# Mean nearest-neighbour distance and density of crystals that contain niobium

Calculations with WC in SIESTA 5.4.2 provide the mean nearest-neighbour distance and density of the 12 crystals that contain niobium shown in the table below. It should be kept in mind that the mean atomic mass is determined by the formula, not by the calculations. A calculation of this type says nothing about whether a given crystal can be made, and some of those listed here exist only on paper.

| crystal | mean nearest-neighbour distance (Å) | density (g/cm³) | mean atomic mass (u) |
|---|---|---|---|
| NbSi2 (I4/mmm) | 2.6770 | 5.7 | 49.69 |
| NbAs (rock salt) | 2.6278 | 7.7 | 83.91 |
| TaNb3Ge2Se2 (C2) | 2.6199 | 9.0 | 95.36 |
| Ta2NbGe3 (P-3m1) | 2.6102 | 10.4 | 112.12 |
| NbP (rock salt) | 2.5210 | 6.4 | 61.94 |
| NbN (rock salt) | 2.1993 | 8.3 | 53.46 |
| KBa2Nb3O9 (P-3m1) | 2.1907 | 6.1 | 49.10 |
| SrCaNb2O6 (P4/mmm) | 2.1625 | 5.3 | 40.95 |
| Zr2HfNbO8 (Cm) | 2.0501 | 5.8 | 48.49 |
| NbTlF8 (Amm2) | 2.0056 | 5.3 | 44.93 |
| TiNbO4 (I-4m2) | 1.9923 | 4.7 | 34.13 |
| Nb2O5 (Cmmm) | 1.9369 | 4.6 | 37.97 |

Within this set, the largest mean nearest-neighbour distance belongs to NbSi2 (2.6770 Å), while the smallest mean nearest-neighbour distance is found for Nb2O5 (1.9369 Å). In general, the mean atomic mass increases with the mean nearest-neighbour distance, although the correspondence is not strict. One departure concerns NbSi2 and Ta2NbGe3. With a mean nearest-neighbour distance of 2.6770 Å, NbSi2 exceeds Ta2NbGe3 (2.6102 Å), while its mean atomic mass, at 49.69 u, is lower than that of Ta2NbGe3, at 112.12 u. The series NbN 2.1993 Å, NbP 2.5210 Å, NbAs 2.6278 Å, in which one element descends its group, shows a mean nearest-neighbour distance that increases throughout.